Using LDA as implemented in VASP 6.6.1, we obtain the density of states near the Fermi level, density, volume per atom and band gap of 11 crystals that contain yttrium, shown in the table.

| crystal | structure | DOS within 0.2 eV of the Fermi level (states/eV per atom) | density (g/cm³) | volume per atom (Å³) | band gap (eV) |
|---|---|---|---|---|---|
| YMgPt | P-62m | 0.75 | 8.5 | 20.176 | 0.00 |
| YTl | CsCl type | 0.66 | 9.7 | 25.210 | 0.00 |
| YSc2N3 | P-3m1 | 0.03 | 5.1 | 11.921 | 0.00 |
| DyY | R-3m | 5.72 | 7.3 | 28.548 | 0.00 |
| Y3ZnN | Pm-3m | 0.81 | 5.7 | 20.342 | 0.00 |
| YGaPt | P-62m | 0.66 | 10.5 | 18.610 | 0.00 |
| YNi2 | cubic Laves | 0.47 | 8.0 | 14.229 | 0.00 |
| Y3CdN | Pm-3m | 0.78 | 6.2 | 21.050 | 0.00 |
| YPt2 | cubic Laves | 0.55 | 14.8 | 17.937 | 0.00 |
| YGe2 | P6/mmm | 0.47 | 6.4 | 20.369 | 0.00 |
| RbYCuN2 | P-4m2 | 0.72 | 4.5 | 19.764 | 0.00 |

A higher density of states near the Fermi level largely goes together with a larger volume per atom, though not for every pair of crystals. Compared with YTl, Y3ZnN has a higher density of states near the Fermi level (0.81 states/eV per atom against 0.66 states/eV per atom) but a smaller volume per atom (20.342 Å³ against 25.210 Å³), contrary to the trend. Another exception involves YGaPt and YGe2. The density of states near the Fermi level of YGaPt is higher, at 0.66 states/eV per atom compared with 0.47 states/eV per atom, but its volume per atom of 18.610 Å³ is smaller than the 20.369 Å³ of YGe2. DyY has the largest volume per atom in the table (28.548 Å³), and YSc2N3 has the smallest volume per atom (11.921 Å³).